Density and formation energy in crystals of space group Cmcm that contain chlorine, computed values

The table lists 13 crystals of space group Cmcm that contain chlorine. For each one it gives the density and formation energy. All values were calculated with PET-MAD-S 1.6 in UPET.

| crystal | density (g/cm³) | formation energy (eV/atom) |
|---|---|---|
| CsSrCl3 | 3.2 | -2.65 |
| CsCuCl2 | 4.1 | -1.43 |
| CsAu2Cl3 | 5.9 | -0.87 |
| CsNaCl2 | 3.1 | -2.17 |
| TlCl | 6.5 | -1.20 |
| InCl | 4.3 | -0.98 |
| NaBCl4 | 2.0 | -1.43 |
| AlCl3 | 2.3 | -1.63 |
| CsAgCl2 | 4.3 | -1.48 |
| KNaCl2 | 1.9 | -2.01 |
| CuBiSCl2 | 5.7 | -0.74 |
| CsAg2Cl3 | 4.1 | -1.18 |
| CsKCl2 | 2.8 | -2.22 |

Crystals with a higher formation energy tend to have a higher density as well. Not all crystals follow it. NaBCl4 has a higher formation energy than CsSrCl3, -1.43 eV/atom versus -2.65 eV/atom. Its density, however, is lower: 2.0 g/cm³ versus 3.2 g/cm³. CuBiSCl2 has the highest formation energy in the table, with -0.74 eV/atom. CsSrCl3 has the lowest formation energy, with -2.65 eV/atom.